**Crystals that contain carbon compared by shear modulus, bulk modulus and volume per atom**

The table below lists the shear modulus, bulk modulus and volume per atom of 14 crystals that contain carbon, as calculated with MACE-MPA-0 in MACE.

| crystal | structure | shear modulus (GPa) | bulk modulus (GPa) | volume per atom (Å³) |
|---|---|---|---|---|
| Ca6SiCO2 | Fm-3m | 41 | 61.96 | 20.47 |
| Si4GeSn2CO16 | C2 | 28 | 24.27 | 14.96 |
| Hf7TaC5 | Cm | 99 | 190.77 | 14.89 |
| Si3C | P3m1 | 40 | 82.63 | 14.58 |
| Hf2Ti2CN | P2 | 90 | 171.16 | 14.45 |
| NbAlCO | P3m1 | 29 | 158.05 | 12.60 |
| Hf4NbAlC6 | C2 | 158 | 253.56 | 12.07 |
| HfNb3C4 | Pmmn | 142 | 314.37 | 11.59 |
| ZrTa3C4 | P2_1/m | 217 | 355.10 | 11.58 |
| Ta2Nb3C5 | Immm | 196 | 355.70 | 11.33 |
| Cr3Ga2Fe3C2 | P-4m2 | 85 | 162.58 | 11.20 |
| Ta6MnCoC8 | C2/m | 126 | 344.09 | 10.30 |
| V3CN2 | Amm2 | 77 | 252.36 | 9.59 |
| Ti3VCN3 | Amm2 | 176 | 269.67 | 9.36 |

As a rule, though with some exceptions, the crystals with a larger volume per atom are those with a lower bulk modulus. Hf4NbAlC6 departs from this trend. Its volume per atom is larger than that of Cr3Ga2Fe3C2 (12.07 Å³ against 11.20 Å³), yet its bulk modulus is higher (253.56 GPa against 162.58 GPa).